Minimum direct gaps across crystals of two elements

For 11 crystals of two elements, the minimum direct gaps were calculated with G0W0@PBEsol, using VASP. The results are collected in the table that follows. The geometries were not optimised in these calculations but taken from an earlier relaxation with r2SCAN. No calculation was needed for the mean atomic mass, which is fixed by the composition of each crystal.

| crystal | structure | mean atomic mass (u) | minimum direct gap (eV) |
|---|---|---|---|
| SiGe3 | P-6m2 | 61.49 | 0.805 |
| Si3Ge | Cmcm | 39.22 | 1.047 |
| AgP2 | P2_1/c | 56.61 | 1.087 |
| HgTe | P3_221 | 164.09 | 1.252 |
| Si5Ge | Imm2 | 35.51 | 1.519 |
| Si5Ge | P-3m1 | 35.51 | 1.650 |
| SiGe | zinc blende | 50.36 | 2.520 |
| BaSe | rock salt | 108.15 | 3.395 |
| AlP | zinc blende | 28.98 | 4.140 |
| Al2O3 | Cmcm | 20.39 | 7.155 |
| CsF | rock salt | 75.95 | 8.672 |

The largest minimum direct gap in the table belongs to CsF (8.672 eV), the smallest to SiGe3 (0.805 eV). No consistent connection between minimum direct gap and mean atomic mass can be read from these values. Averaged over the 5 crystals that contain germanium, the minimum direct gap is 1.508 eV. For the remainder, the average is 4.284 eV.